For 11 single layers, the minimum direct gap, ionisation energy and electron affinity were calculated with SCAN, using GPAW, and the results are collected in the following table. Relaxation of the crystal structures was carried out in advance with PBE.

```
crystal    minimum direct gap (eV)  ionisation energy (eV)  electron affinity (eV)
SnPbI4                         2.8                     6.3                   3.955
CdSnI4                         2.4                     6.1                   3.850
PbPS3                          2.4                     6.4                   4.098
SnPS3                          2.0                     6.0                   4.234
SiPS3                          1.9                     5.7                   3.981
Pt3Se4S2                       1.9                     6.2                   4.415
CdHgI4                         1.8                     6.6                   4.948
Hf2SnSeS5                      1.6                     6.6                   5.549
WMoSe2S2                       1.6                     5.7                   4.130
Hf2TiSeS5                      0.7                     6.2                   5.577
NbMoS4                         0.3                     6.1                   5.963
```

As a rule, though with some exceptions, the crystals with a larger minimum direct gap are those with a smaller electron affinity. Pt3Se4S2 departs from this trend. Its minimum direct gap is larger than that of WMoSe2S2 (1.9 eV against 1.6 eV), yet its electron affinity is larger (4.415 eV against 4.130 eV). At the extremes of the table are SnPbI4, whose minimum direct gap of 2.8 eV is the largest minimum direct gap listed, and NbMoS4, whose minimum direct gap of 0.3 eV is the smallest minimum direct gap. Separating out the 8 crystals that contain sulfur gives a mean minimum direct gap of 1.6 eV for this group and 2.3 eV for the others.